### Volume per atom and density of crystals of space group Fm-3m

We calculated the volume per atom and density of 10 crystals of space group Fm-3m with r2SCAN in VASP 6.6.1. The results are collected in the table below. The mean atomic mass follows from the chemical formula alone, so it is not a calculated result.

| crystal | volume per atom (Å³) | mean atomic mass (u) | density (g/cm³) |
|---|---|---|---|
| Rb2NaScF6 | 15.70 | 35 | 3.7 |
| SnF3 | 20.60 | 44 | 3.5 |
| Ba2NaReH6 | 13.71 | 49 | 5.9 |
| AlNi3 | 11.21 | 51 | 7.5 |
| Ca3Y | 39.20 | 52 | 2.2 |
| AlCu3 | 11.42 | 54 | 7.9 |
| Ba2HfReO6 | 13.84 | 74 | 8.8 |
| Sr3Ca | 51.00 | 76 | 2.5 |
| Cs2KYBr6 | 40.74 | 87 | 3.6 |
| Cs2AgSbBr6 | 35.45 | 97 | 4.6 |

Ba2HfReO6 has the highest density, 8.8 g/cm³. Ca3Y has the lowest, 2.2 g/cm³. As a rule of thumb for this table, the higher the density, the smaller the volume per atom. Not every pair of crystals follows it. Compare Ba2HfReO6 and AlNi3. Ba2HfReO6 has the higher density, 8.8 g/cm³ against 7.5 g/cm³. Its volume per atom, however, is larger: 13.84 Å³ against 11.21 Å³. Why is Ba2HfReO6 denser than AlNi3? Its atoms are heavier on average, with a mean atomic mass of 74 u compared with 51 u. Since density is the mean atomic mass divided by the volume per atom, this outweighs the larger volume per atom of Ba2HfReO6.